Band gap and mean nearest-neighbour distance of crystals of space group P4_32_12

Listed below are 7 crystals of space group P4_32_12 together with their band gap and mean nearest-neighbour distance. These quantities were computed at the PBEsol level, and VASP 6.6.1 was used for all calculations.

```
crystal,band gap (eV),mean nearest-neighbour distance (Å)
Ba3Sn2,0.42,3.281
Sn,0.00,2.868
CdP2,1.39,2.289
HgP2,1.12,2.282
Cu2S,0.63,2.264
ZnP2,1.34,2.226
SiO2,5.55,1.620
```

Of all entries, SiO2 shows the largest band gap (5.55 eV) and Sn the smallest (0.00 eV). Crystals with a larger mean nearest-neighbour distance tend to have a smaller band gap. An exception is found for CdP2 and Cu2S. The mean nearest-neighbour distance of CdP2 is larger (2.289 Å against 2.264 Å), yet its band gap is larger (1.39 eV against 0.63 eV). Down the group, the band gap varies without a consistent direction: ZnP2 1.34 eV, CdP2 1.39 eV, HgP2 1.12 eV. Measured band gaps are, as a rule, larger than those calculated with PBEsol.